We calculated the minimum optical phonon frequency, formation energy and density of 10 crystals of space group C2 with PET-OMat-S+D3(BJ), using UPET, and list them in the following table.

<table>
<tr><th>crystal</th><th>min. optical phonon at Γ (cm⁻¹)</th><th>formation energy (eV/atom)</th><th>density (g/cm³)</th></tr>
<tr><td>Li6HS2Br</td><td>-68.05</td><td>-1.1827</td><td>1.90</td></tr>
<tr><td>Li4SiCS6</td><td>-180.02</td><td>-0.8155</td><td>2.01</td></tr>
<tr><td>AlB5P3N3</td><td>-53.24</td><td>-0.3434</td><td>2.04</td></tr>
<tr><td>Na4SiCS6</td><td>-35.77</td><td>-0.8109</td><td>2.14</td></tr>
<tr><td>AlB5As3N3</td><td>41.44</td><td>-0.1587</td><td>2.95</td></tr>
<tr><td>AlB5Sb3N3</td><td>-134.20</td><td>0.1915</td><td>3.70</td></tr>
<tr><td>Zn6TeS5</td><td>67.76</td><td>-0.7658</td><td>4.54</td></tr>
<tr><td>ZnGa4CdSe8</td><td>41.07</td><td>-0.6020</td><td>5.24</td></tr>
<tr><td>In5Sb2As3</td><td>49.13</td><td>-0.1050</td><td>5.58</td></tr>
<tr><td>Te5Se</td><td>49.42</td><td>-0.0088</td><td>6.38</td></tr>
</table>

Zn6TeS5 has the highest minimum optical phonon frequency (67.76 cm⁻¹) and Li4SiCS6 the lowest minimum optical phonon frequency (-180.02 cm⁻¹). In most cases, the higher the minimum optical phonon frequency, the higher the density.

Exceptions exist. One is AlB5P3N3, whose minimum optical phonon frequency of -53.24 cm⁻¹ is higher than the -134.20 cm⁻¹ of AlB5Sb3N3, while its density of 2.04 g/cm³ is lower than the 3.70 g/cm³ of AlB5Sb3N3. A further departure occurs for Zn6TeS5 and In5Sb2As3: although Zn6TeS5 has a higher minimum optical phonon frequency (67.76 cm⁻¹ versus 49.13 cm⁻¹), its density (4.54 g/cm³) is lower than that of In5Sb2As3 (5.58 g/cm³). The series AlB5P3N3 -53.24 cm⁻¹, AlB5As3N3 41.44 cm⁻¹, AlB5Sb3N3 -134.20 cm⁻¹ shows no steady trend in minimum optical phonon frequency as the element moves down its group. For AlB5As3N3 and ZnGa4CdSe8, the minimum optical phonon frequency is almost the same, 41.44 cm⁻¹ and 41.07 cm⁻¹, whereas the density is clearly different, 2.95 g/cm³ and 5.24 g/cm³. Imaginary frequencies appear in the table with a negative sign. A structure with such a mode is not stable in the form computed.